### Computed outward shift of the neighbours, defect formation energy and maximum shift of a host atom of selected point defects in crystals that contain germanium

The table below lists the outward shift of the neighbours, defect formation energy and maximum shift of a host atom of 18 point defects in crystals that contain germanium. All values were calculated with PBE in GPAW.

<table>
<tr><th>crystal</th><th>crystal structure</th><th>defect</th><th>mean outward shift of neighbours (Å)</th><th>defect formation energy (eV)</th><th>max. shift of a host atom (Å)</th></tr>
<tr><td>Si2Ge3C3</td><td>P3m1</td><td>Ge vacancy (site 2 of 3), cell of 31 atoms</td><td>−0.397</td><td>−2.040</td><td>0.47</td></tr>
<tr><td>Ge7Sn</td><td>Pmm2</td><td>Sn vacancy, cell of 31 atoms</td><td>−0.427</td><td>2.176</td><td>0.58</td></tr>
<tr><td>Si13Ge3</td><td>Pm</td><td>Si vacancy (site 10 of 13), cell of 31 atoms</td><td>−0.071</td><td>3.146</td><td>0.41</td></tr>
<tr><td>Si5GeN8</td><td>R-3m</td><td>N vacancy (next to 4 Si), cell of 27 atoms</td><td>0.033</td><td>4.804</td><td>0.05</td></tr>
<tr><td>Si3Ge</td><td>Cm</td><td>Si vacancy (site 1 of 9), cell of 35 atoms</td><td>−0.135</td><td>3.572</td><td>0.43</td></tr>
<tr><td>Ge2Sn</td><td>P3m1</td><td>Ge vacancy (next to 4 Ge), cell of 23 atoms</td><td>−0.594</td><td>1.547</td><td>2.10</td></tr>
<tr><td>SiGe2</td><td>P3m1</td><td>Si vacancy (site 2 of 4), cell of 35 atoms</td><td>−0.273</td><td>2.186</td><td>0.45</td></tr>
<tr><td>SiGe3S8</td><td>C2</td><td>S vacancy (site 3 of 4), cell of 23 atoms</td><td>−0.325</td><td>1.566</td><td>0.64</td></tr>
<tr><td>Ge3C</td><td>P3m1</td><td>C-on-Ge antisite (next to 3 C), cell of 36 atoms</td><td>−0.568</td><td>4.711</td><td>0.57</td></tr>
<tr><td>Si3GeO8</td><td>Cmmm</td><td>O vacancy (site 3 of 3), cell of 23 atoms</td><td>−0.025</td><td>6.020</td><td>0.09</td></tr>
<tr><td>ZnGeP2</td><td>I-42d</td><td>Zn-on-P antisite, cell of 32 atoms</td><td>0.134</td><td>1.833</td><td>0.28</td></tr>
<tr><td>Si4GeC3</td><td>P-43m</td><td>Si-on-Ge antisite, cell of 32 atoms</td><td>−0.028</td><td>−0.473</td><td>0.03</td></tr>
<tr><td>Si7Ge</td><td>I-42m</td><td>Si vacancy (site 3 of 3), cell of 31 atoms</td><td>−0.140</td><td>3.398</td><td>0.16</td></tr>
<tr><td>Si2Ge</td><td>C2/m</td><td>Si vacancy (site 3 of 4), cell of 23 atoms</td><td>−0.125</td><td>2.244</td><td>0.49</td></tr>
<tr><td>Si6GeC5</td><td>Cm</td><td>Ge-on-C antisite (site 1 of 5), cell of 24 atoms</td><td>0.307</td><td>2.740</td><td>0.38</td></tr>
<tr><td>Si3Ge3N8</td><td>R3</td><td>Si vacancy, cell of 27 atoms</td><td>0.160</td><td>9.538</td><td>0.29</td></tr>
<tr><td>GeSnO4</td><td>Pmn2_1</td><td>O vacancy (next to 3 Sn), cell of 23 atoms</td><td>−0.015</td><td>3.687</td><td>0.14</td></tr>
<tr><td>InCuGeS4</td><td>I-4</td><td>Cu-on-Ge antisite, cell of 35 atoms</td><td>0.002</td><td>2.155</td><td>0.10</td></tr>
</table>

Crystals with a larger maximum shift of a host atom mostly have a smaller outward shift of the neighbours, though this is a tendency and not a strict rule. The trend does not hold for the Ge-on-C antisite in Si6GeC5 and the Si-on-Ge antisite in Si4GeC3. The maximum shift of a host atom is 0.38 Å for the Ge-on-C antisite in Si6GeC5 and 0.03 Å for the Si-on-Ge antisite in Si4GeC3, while the outward shift of the neighbours is 0.307 Å and −0.028 Å respectively, so the outward shift of the neighbours of the Ge-on-C antisite in Si6GeC5 is larger. The Si vacancy in Si3Ge3N8 and the O vacancy in Si3GeO8 do not follow the tendency either. Although the maximum shift of a host atom of the Si vacancy in Si3Ge3N8 is larger (0.29 Å versus 0.09 Å), the Si vacancy in Si3Ge3N8 has an outward shift of the neighbours that is larger than that of the O vacancy in Si3GeO8, 0.160 Å versus −0.025 Å. Of all the crystals listed, the Ge-on-C antisite in Si6GeC5 has the largest outward shift of the neighbours, at 0.307 Å. The smallest value belongs to the Ge vacancy in Ge2Sn, at −0.594 Å. We treat only neutral defects, and the defect energies assume that atoms are exchanged with the pure elements.